Computed maximum gap near the Fermi level and maximum atomic spin moment of point defects in crystals that contain oxygen

The table below lists the maximum gap near the Fermi level and maximum atomic spin moment of 8 point defects in crystals that contain oxygen, calculated with TASK in VASP 6.6.1. All structures were first relaxed with PBEsol, and the properties were then calculated on those geometries.

```
crystal   crystal structure                      defect  max. gap near the Fermi level (eV)  max. spin moment of an atom (μB)
BaZrO3     cubic perovskite                     4.17% P                                1.87                               0.4
SrO2                   Cmcm  Sc-doped, cell of 48 atoms                                2.94                               0.6
SrTiO3     cubic perovskite                      25% Gd                                3.08                               6.6
Sc2Ge2O7               C2/m  Bi-doped, cell of 33 atoms                                3.30                               0.2
GdTaO4                 C2/c  Cl-doped, cell of 24 atoms                                4.44                               6.8
LaNbO4                 C2/c  Ba-doped, cell of 24 atoms                                4.76                               0.1
Al2O3                  R-3c  Ce-doped, cell of 40 atoms                                5.07                               1.0
SrSiO3     cubic perovskite  Sc-doped, cell of 40 atoms                                5.22                               0.8
```

No consistent pattern links the maximum atomic spin moment to the maximum gap near the Fermi level among these crystals. Of the crystals in the table, Cl-doped GdTaO4 has the largest maximum atomic spin moment, at 6.8 μB, and Ba-doped LaNbO4 has the smallest, at 0.1 μB.